# Crystals of space group I-42m that contain sulfur: lattice parameter a and density

The lattice parameter a and density of 15 crystals of space group I-42m that contain sulfur were computed at the PBE level with GPAW. The table below collects the results. PBE usually gives volumes slightly larger than measured, and so densities slightly too low.

| crystal | a (Å) | density (g/cm³) |
|---|---|---|
| Rb3NbS4 | 7.081 | 2.4 |
| KAg2SbS4 | 6.786 | 3.9 |
| KNbAg2S4 | 6.628 | 3.8 |
| Zr3HfS8 | 6.241 | 4.7 |
| Zr2HfTiS8 | 6.190 | 4.5 |
| ZrAu4S4 | 6.007 | 7.9 |
| TiAu4S4 | 5.939 | 7.9 |
| Li4TiS4 | 5.893 | 1.8 |
| Li2TiCu2S4 | 5.702 | 3.2 |
| Ag3PS4 | 5.696 | 4.5 |
| ZnAg2SnS4 | 5.560 | 4.7 |
| Li2ZnSnS4 | 5.472 | 3.1 |
| Cu2ZnSnS4 | 5.467 | 4.5 |
| TiCu4S4 | 5.466 | 4.5 |
| ScZn2CuS4 | 5.432 | 3.7 |

Although TiAu4S4 and Li4TiS4 were nearly matched in lattice parameter a (5.939 Å against 5.893 Å), the density came out at 7.9 g/cm³ for TiAu4S4 and 1.8 g/cm³ for Li4TiS4. Comparing lattice parameter a with density for these crystals gave no clear tendency in either direction. Averaged over the 3 crystals that contain lithium, the density was 2.7 g/cm³. For the remaining crystals the mean was 4.8 g/cm³.